Computed band gap, electron affinity and ionisation energy for sheets that contain tungsten

Below are HSE06@PBE values of band gap, electron affinity and ionisation energy for 10 sheets that contain tungsten, all calculated with GPAW 26.7.0. Crystal structures were taken from earlier PBEsol relaxations.

| crystal | band gap (eV) | electron affinity (eV) | ionisation energy (eV) |
|---|---|---|---|
| WMoO4 | 1.9 | 4.907 | 6.85 |
| W3MoO8 | 2.1 | 4.709 | 6.78 |
| WO2 | 2.2 | 4.465 | 6.71 |
| WMo3S8 | 2.3 | 3.688 | 6.00 |
| ZnWO4 | 5.6 | 3.405 | 8.98 |
| WMo3Se8 | 2.0 | 3.329 | 5.35 |
| WMoTe2Se2 | 1.8 | 3.225 | 5.00 |
| W3MoSe8 | 2.1 | 3.199 | 5.27 |
| W2MoTe6 | 1.6 | 3.189 | 4.84 |
| W3MoTe8 | 1.6 | 3.184 | 4.81 |

A mean band gap of 3.0 eV holds for the 4 crystals that contain oxygen, compared with 1.9 eV for the remaining ones. Across the table, a higher ionisation energy and a larger band gap generally occur together. Compared with WMo3S8, WMoO4 has a higher ionisation energy (6.85 eV versus 6.00 eV) and yet a smaller band gap (1.9 eV versus 2.3 eV).